For 8 crystals of space group P2/m that contain copper we calculated the formation energy, degree of spin polarisation near the Fermi level and mean nearest-neighbour distance with PBEsol, using GPAW 26.7.0, and collected the results in the table below.

```
crystal   formation energy (eV/atom)  degree of spin polarisation (%)  mean nearest-neighbour distance (Å)
NiCu                            0.02                            47.62                                2.464
CoCuPt2                        -0.01                            66.42                                2.621
CoNi2Cu                         0.08                            71.78                                2.446
VCuBr2F                        -0.94                            99.82                                2.303
Al5CoCu3                        0.04                            14.68                                2.386
CoCuAg2                         0.33                            66.33                                2.666
VCuI2F                         -0.77                            89.61                                2.412
VCuCl2F                        -1.05                            99.95                                2.224
```

Across the table, a higher degree of spin polarisation near the Fermi level tends to go with a lower formation energy. Compare CoNi2Cu with NiCu. Although CoNi2Cu has the higher degree of spin polarisation near the Fermi level (71.78 %, against 47.62 %), its formation energy of 0.08 eV/atom is higher than the 0.02 eV/atom of NiCu. A further exception is CoCuAg2. Its degree of spin polarisation near the Fermi level is higher than that of Al5CoCu3 (66.33 % against 14.68 %), but its formation energy is higher (0.33 eV/atom against 0.04 eV/atom). Some of the crystals listed exist only on paper. Calculations like these do not show which of them can be made.